Results for crystals that contain fluorine: static permittivity and mean nearest-neighbour distance

The table below lists the static permittivity and mean nearest-neighbour distance of 8 crystals that contain fluorine. All values were calculated with PBEsol in Quantum ESPRESSO.

```
crystal,structure,static relative permittivity,mean nearest-neighbour distance (Å)
Mg3CdF8,Cmmm,6.3,2.02
RbCdF3,cubic perovskite,18.0,2.39
LiHF2,R-3m,7.0,1.36
CaCdF4,Cmmm,7.1,2.23
SnF2,P2_12_12_1,17.4,2.12
CsAsF6,R-3,5.4,1.94
MgHF,half-Heusler,11.1,2.11
SrCaNF,R3m,21.9,2.49
```

As a general tendency, the static permittivity and the mean nearest-neighbour distance rise together: crystals whose static permittivity is higher usually have a larger mean nearest-neighbour distance. This does not hold for LiHF2 and Mg3CdF8. Although LiHF2 has the higher static permittivity of the two (7.0 against 6.3), its mean nearest-neighbour distance is smaller, at 1.36 Å against 2.02 Å. The mean nearest-neighbour distance ranges from 1.36 Å for LiHF2 to 2.49 Å for SrCaNF. The crystals LiHF2 and CaCdF4 have nearly the same static permittivity, 7.0 and 7.1, but clearly different values of the mean nearest-neighbour distance, 1.36 Å and 2.23 Å.